**Crystals that contain tantalum: density and volume per atom**

The 16 crystals that contain tantalum in the table below are compared by their density and volume per atom, which were computed with SevenNet at the SevenNet-0 level. Unlike the other columns, the mean atomic mass was not calculated but taken from the formula of each crystal.

| crystal | mean atomic mass (u) | density (g/cm³) | volume per atom (Å³) |
|---|---|---|---|
| Sr2ScTaO6 (P4/mmm) | 49.7 | 6.04 | 13.66 |
| Na4Ta3SbO12 (P-1) | 47.4 | 6.54 | 12.05 |
| TaV2MoSe6 (R3) | 85.3 | 6.95 | 20.37 |
| NaLiTa2O6 (R32) | 48.8 | 6.96 | 11.63 |
| TaAlO4 (Cmmm) | 45.3 | 7.11 | 10.59 |
| LaTa3O9 (C2/m) | 63.5 | 7.32 | 14.42 |
| Ti4TaN5 (Immm) | 44.2 | 7.43 | 9.89 |
| ErTaS2O2 (R-3m) | 74.1 | 7.74 | 15.88 |
| Ta2NbSi6 (C222) | 69.3 | 7.82 | 14.72 |
| HfTaMoSi6 (P2) | 69.3 | 7.82 | 14.72 |
| TiTa3Cr2C6 (P3) | 63.9 | 9.62 | 11.03 |
| ScTaMnCo (P4mm) | 84.9 | 9.80 | 14.39 |
| TaMoCN (R-3m) | 75.7 | 11.46 | 10.97 |
| Ta2AsP (Cm) | 116.9 | 11.52 | 16.86 |
| TaHg3 (Cu3Au type) | 195.7 | 15.63 | 20.79 |
| TaW2 (Fmmm) | 182.9 | 18.06 | 16.81 |

The volume per atom ranges from 9.89 Å³ for Ti4TaN5, which has the smallest volume per atom, up to 20.79 Å³ for TaHg3, which has the largest volume per atom. Crystals with a higher mean atomic mass tend to have a larger volume per atom as well, although this is a general tendency and not a strict rule. Not all crystals fit this pattern, as the case of TaMoCN and LaTa3O9 shows: the mean atomic mass of TaMoCN is higher (75.7 u against 63.5 u), while its volume per atom is smaller (10.97 Å³ against 14.42 Å³). Likewise, when ScTaMnCo is compared with Ta2NbSi6, the mean atomic mass is higher for ScTaMnCo (84.9 u rather than 69.3 u), and yet its volume per atom is smaller (14.39 Å³ rather than 14.72 Å³). TaV2MoSe6 and ScTaMnCo have nearly the same mean atomic mass (85.3 u and 84.9 u), but their volume per atom differs clearly, being 20.37 Å³ for TaV2MoSe6 and 14.39 Å³ for ScTaMnCo.